# How crystals of space group Pm compare: band gaps

Here are 12 crystals of space group Pm with their band gaps. None of these numbers were measured. They come from PBE+D2 calculations run in Quantum ESPRESSO. The structures themselves were not relaxed here. That was done before, with PBE. No calculation went into the mean atomic mass. The formula determines it.

| crystal | mean atomic mass (u) | band gap (eV) |
|---|---|---|
| AlGa2In3P6 | 58.1 | 0.96 |
| Ge3Sn3N8 | 49.0 | 0.56 |
| SiGe | 50.4 | 0.30 |
| Si3Ge3N8 | 29.6 | 3.09 |
| Si5GeN8 | 23.2 | 3.94 |
| SiGe3Sn2N8 | 42.5 | 1.26 |
| Si2Ge3SnN8 | 36.1 | 2.03 |
| In4Sb2AsP | 101.1 | 0.00 |
| Sc5Al3N8 | 26.1 | 0.49 |
| AlGa5P6 | 46.8 | 1.60 |
| Co3Ni3Pd2 | 70.7 | 0.00 |
| AlCoCu | 49.8 | 0.00 |

5 crystals in the table contain silicon. Their mean band gap is 2.12 eV. For the rest, it is 0.52 eV. Crystals with a higher mean atomic mass mostly have a smaller band gap. The rule is not strict, though.

The tendency does not hold for AlGa5P6 and Sc5Al3N8. With 46.8 u against 26.1 u, AlGa5P6 has the higher mean atomic mass, but with 1.60 eV against 0.49 eV, its band gap is larger. A further case involves AlGa2In3P6 and AlCoCu. With a mean atomic mass of 58.1 u, AlGa2In3P6 is ahead of AlCoCu, which has 49.8 u. But the band gap of AlGa2In3P6 comes to 0.96 eV, and that of AlCoCu to 0.00 eV. So the band gap of AlGa2In3P6 is larger. As a rule, PBE+D2 underestimates band gaps compared with measurements.